**Calculated electron affinity and layer spacing of sheets that contain hydrogen**

The table lists 8 sheets that contain hydrogen with their electron affinity and layer spacing. We calculate all values with PBE+D3(BJ) in VASP.

```json
[
  {"crystal": "HC", "form": "4 layers", "electron affinity (eV)": 1.2, "layer spacing (Å)": 4.57},
  {"crystal": "MgCdH4O4", "form": "2 layers", "electron affinity (eV)": 1.6, "layer spacing (Å)": 4.62},
  {"crystal": "CdH2O2", "form": "2 layers", "electron affinity (eV)": 2.4, "layer spacing (Å)": 4.62},
  {"crystal": "CaCdH4O4", "form": "3 layers", "electron affinity (eV)": 1.8, "layer spacing (Å)": 4.72},
  {"crystal": "CuH2SO5", "form": "2 layers", "electron affinity (eV)": 6.4, "layer spacing (Å)": 5.07},
  {"crystal": "ZrV2H2O6", "form": "2 layers", "electron affinity (eV)": 5.2, "layer spacing (Å)": 5.65},
  {"crystal": "SrH4O3", "form": "2 layers", "electron affinity (eV)": 2.2, "layer spacing (Å)": 5.87},
  {"crystal": "Mg2H2O3", "form": "2 layers", "electron affinity (eV)": 1.0, "layer spacing (Å)": 7.27}
]
```

In this table the electron affinity and the layer spacing show no clear relation. Mg2H2O3 shows the smallest electron affinity, 1.0 eV. CuH2SO5 shows the largest, 6.4 eV.